**Table of densities of states near the Fermi level for crystals with the cubic Laves structure**

For 6 crystals with the cubic Laves structure I calculated the densities of states near the Fermi level with AM05, running the calculations in Quantum ESPRESSO. The table lists the results. The geometries were relaxed with PBE in a separate step before I ran these calculations. The mean atomic mass follows from the chemical formula alone, so it is not a computed result.

| crystal | DOS within 0.2 eV of the Fermi level (states/eV per atom) | mean atomic mass (u) |
|---|---|---|
| CaNi2 | 0.9 | 52 |
| CaPd2 | 0.6 | 84 |
| NbRu2 | 1.2 | 98 |
| CaPt2 | 0.7 | 143 |
| NaAu2 | 0.2 | 139 |
| Ru2W | 1.3 | 129 |

The density of states near the Fermi level ranges from 0.2 states/eV per atom for NaAu2 up to 1.3 states/eV per atom for Ru2W. Across this table, the density of states near the Fermi level shows no clear dependence on the mean atomic mass. I find no steady trend in the density of states near the Fermi level along CaNi2 0.9 states/eV per atom, CaPd2 0.6 states/eV per atom, CaPt2 0.7 states/eV per atom, where a single element moves down a group.